Ionisation energy, effective hole mass and minimum direct gap in sheets that contain selenium from calculations

I calculated the ionisation energy, effective hole mass and minimum direct gap of 12 sheets that contain selenium with rVV10. The program used was the unnamed code. The results are collected in the table.

```
crystal	form	ionisation energy (eV)	hole mass (mₑ)	minimum direct gap (eV)
HfIn2Se3	single layer	4.28	0.4	0.627
GeSe	4 layers	4.81	0.3	0.970
PbAs2Te2Se2	2 layers	5.11	0.4	0.477
Ag2WSe4	single layer	5.21	0.5	1.285
MoSe2	2 layers	5.25	1.3	1.356
AsSe2	single layer	5.35	0.4	1.667
Al2Se5	2 layers	5.45	0.7	1.441
BiSbTeSe2	single layer	5.82	0.5	1.081
ZrHf2Se4S2	single layer	5.87	0.2	1.411
PbSeO3	2 layers	6.03	3.4	3.093
MgPSe3	3 layers	6.05	0.6	1.895
ScSiSe3	2 layers	6.24	0.3	1.363
```

Of all crystals in the table, ScSiSe3 has the highest ionisation energy, at 6.24 eV. HfIn2Se3 has the lowest ionisation energy, at 4.28 eV. Crystals with a higher ionisation energy tend to have a larger minimum direct gap as well. This is a general trend and not a strict rule. One exception can be seen when ScSiSe3 is compared with AsSe2. ScSiSe3 has the higher ionisation energy, 6.24 eV against 5.35 eV. But its minimum direct gap is smaller, 1.363 eV against 1.667 eV. In ionisation energy, PbSeO3 and MgPSe3 are very close, at 6.03 eV and 6.05 eV. In minimum direct gap, they are far apart, at 3.093 eV and 1.895 eV.